We computed the volume per atom and density of 10 crystals that contain oxygen with PBE in VASP. The values are listed below.

```
crystal  structure  volume per atom (Å³)  density (g/cm³)
AlO2          Cmmm                 14.05             2.32
MgNb2O4     I4/mmm                 18.57             3.50
HfSiO4        I4mm                 13.87             5.40
BiO3        P4_132                 18.75             5.69
MgZn3O4     P4/mmm                 10.05             5.88
La2Zr3O      P-6m2                 24.49             6.41
InCu3O3       R-3m                 12.93             6.49
Gd2O      I4_1/amd                 21.00             8.71
AuBiO3    P6_3/mmc                 14.71            10.25
IrO2      P4_2/mnm                 11.15            11.13
```

The density ranges from 2.32 g/cm³ for AlO2 to 11.13 g/cm³ for IrO2. No clear trend links the volume per atom to the density in this table. Density equals mean atomic mass over volume per atom. If these are given in u and Å³, the factor 1.6605 converts the ratio to g/cm³. The density hardly distinguishes La2Zr3O (6.41 g/cm³) from InCu3O3 (6.49 g/cm³), but the volume per atom does: 24.49 Å³ against 12.93 Å³.